# Worked example: elastic constant C44 and elastic constant C13 of crystals that contain mercury

Using UPET 0.3.1 at the PET-OMat-S level, we computed the elastic constant C44 and elastic constant C13 of 15 crystals that contain mercury. The table collects these results.

\begin{tabular}{lrr}
\hline
crystal & C44 (GPa) & C13 (GPa) \\
\hline
Ni2HgSn (P-6m2) & 47.7 & 69.3 \\
Hg2GeSnAs4 (I-4) & 29.2 & 42.6 \\
ZnHgSeS (P4/mmm) & 26.0 & 41.5 \\
Zn5HgSe2S4 (P3m1) & 24.6 & 35.6 \\
Hg5TeSe2S2 (I-4m2) & 21.0 & 37.1 \\
MgCdHgS3 (P3m1) & 15.0 & 36.1 \\
Mn2CdHgS4 (P3m1) & 14.6 & 40.7 \\
Mg4Hg4Se3S5 (R3m) & 14.6 & 33.0 \\
Hg8SeS7 (P3m1) & 14.4 & 30.7 \\
Mg5HgTeSe5 (P3m1) & 12.4 & 29.4 \\
Hg2TeSe (P3m1) & 11.6 & 22.6 \\
HgSe (P3\_221) & 11.4 & 7.7 \\
HgCdTe2 (P3m1) & 11.1 & 17.8 \\
HgPSe2 (R-3m) & 8.9 & 44.0 \\
NaLiHg2Te2 (P-3m1) & 4.0 & 11.2 \\
\hline
\end{tabular}

Crystals with a higher elastic constant C13 mostly have a higher elastic constant C44 as well, although this is a tendency rather than a strict rule. Compare HgPSe2 with Mg4Hg4Se3S5. Although HgPSe2 has the higher elastic constant C13 of the two (44.0 GPa against 33.0 GPa), its elastic constant C44 of 8.9 GPa is lower than the 14.6 GPa of Mg4Hg4Se3S5.